## Calculated density and volume per atom for crystals of three elements

The values in this table were calculated, not taken from elsewhere: density and volume per atom for 15 crystals of three elements, from PBE runs in VASP. Unlike the other columns, the mean atomic mass came from the formula alone.

\begin{tabular}{lrrr}
\hline
crystal & mean atomic mass (u) & density (g/cm³) & volume per atom (Å³) \\
\hline
Li3SeF (Pm-3m) & 23.8 & 3.1 & 12.7 \\
Li3Si2N (P-3m1) & 15.2 & 1.9 & 12.9 \\
BaAlH6 (Cm) & 21.3 & 2.4 & 14.8 \\
Na3LaO3 (Imm2) & 36.6 & 3.5 & 17.4 \\
SrTiO3 (P6/mmm) & 36.7 & 3.3 & 18.7 \\
ScGaS (P-6m2) & 48.9 & 4.1 & 20.0 \\
ScTa3Os (Pm-3m) & 155.6 & 11.1 & 23.3 \\
KAl3O (P4mm) & 27.2 & 1.9 & 23.5 \\
LiMnCl3 (cubic perovskite) & 33.6 & 2.2 & 24.9 \\
Cs3LuO3 (Pm-3m) & 88.8 & 5.9 & 25.0 \\
Sn4AsSe (P4mm) & 104.8 & 6.4 & 27.1 \\
Sn2As2Te (P6/mmm) & 103.0 & 5.9 & 29.1 \\
SnBrCl3 (C2) & 61.0 & 3.5 & 29.2 \\
CsTlSe2 (P6\_3/mmc) & 123.8 & 6.1 & 33.9 \\
SrDy3Ru (P6/mmm) & 135.2 & 5.9 & 38.2 \\
\hline
\end{tabular}

The smallest volume per atom belonged to Li3SeF (12.7 Å³) and the largest volume per atom to SrDy3Ru (38.2 Å³). Crystals with a higher mean atomic mass mostly had a larger volume per atom as well. ScTa3Os and SnBrCl3 did not fit this. The mean atomic mass of ScTa3Os was higher (155.6 u against 61.0 u), but its volume per atom was smaller, 23.3 Å³ against 29.2 Å³. The comparison of SrTiO3 with KAl3O was one more case that did not follow the trend. The mean atomic mass was higher for SrTiO3, at 36.7 u compared with 27.2 u for KAl3O, yet the volume per atom of SrTiO3 was smaller, at 18.7 Å³ compared with 23.5 Å³. Averaged over the 3 crystals that contain lithium, the volume per atom was 16.8 Å³. For the others the mean was 25.0 Å³.